### Worked example on crystals of space group Pmn2_1 that contain hydrogen: band gaps

We calculated the band gaps for 6 crystals of space group Pmn2_1 that contain hydrogen with PBE in GPAW 26.7.0. The results are given in the table. The mean atomic mass needed no calculation of the kind described above, since it followed from the formula alone.

| crystal | band gap (eV) | mean atomic mass (u) |
|---|---|---|
| CaPbH4 | 0.000 | 41.88 |
| SrCaH4 | 2.968 | 21.96 |
| AlHO2 | 5.709 | 15.00 |
| BaCaH4 | 2.502 | 30.24 |
| InHO2 | 1.761 | 36.96 |
| YHO2 | 4.864 | 30.48 |

- In this set, the band gap ranged from 0.000 eV for CaPbH4 to 5.709 eV for AlHO2.
- Crystals with a larger band gap mostly had a lower mean atomic mass, though the tendency was not strict.
- Comparing YHO2 with SrCaH4 gave a counterexample. The band gap of YHO2, 4.864 eV, was larger than that of SrCaH4, 2.968 eV, whereas its mean atomic mass, 30.48 u, was higher than the 21.96 u found for SrCaH4.